Formation energy and volume per atom across crystals that contain germanium

Here are 15 crystals that contain germanium. Their formation energy and volume per atom were calculated with PET-OMAD-S in UPET 0.3.1. Mean atomic mass comes straight from the formula, not from the calculations.

```
crystal     structure  formation energy (eV/atom)  mean atomic mass (u)  volume per atom (Å³)
BaPtGe          P2_13                     −0.8847                   135                  25.5
Ge3SnTe4          R3m                     −0.1326                   106                  27.6
SiGe5Sn2          R3m                      0.0673                    79                  25.2
CdCu2GeSe4      I-42m                     −0.3165                    79                  22.6
SiGeSn           P3m1                      0.0988                    73                  25.4
SiGe2Sn          P3m1                      0.0746                    73                  24.7
LaAl2Ge2        P-3m1                     −0.4851                    68                  21.9
WMo2Si5Ge          Cm                     −0.4799                    65                  13.6
Si2Ge2Sn          R3m                      0.0933                    64                  23.5
SiGeSe2S2          P1                     −0.4055                    54                  24.4
SiGe             Iba2                      0.1251                    50                  19.3
TiSiGe         Pmc2_1                     −0.5034                    50                  15.0
Ge3C2              Cm                      0.7460                    48                  13.7
Na2SrGeS4       I-42m                     −1.1674                    42                  23.6
Si2GeN4           R3m                     −0.8284                    26                   8.8
```

Ge3SnTe4 has the largest volume per atom (27.6 Å³), Si2GeN4 the smallest (8.8 Å³). The volume per atom and the mean atomic mass tend to move together: larger volume per atom, higher mean atomic mass. An exception: Na2SrGeS4 has a larger volume per atom than WMo2Si5Ge (23.6 Å³, 13.6 Å³), and still its mean atomic mass is lower (42 u, 65 u). The volume per atom averages 25.3 Å³ over the 5 crystals that contain tin and 18.8 Å³ over the rest. With almost equal volume per atom (25.5 Å³ and 25.4 Å³), BaPtGe and SiGeSn still differ clearly in mean atomic mass (135 u and 73 u).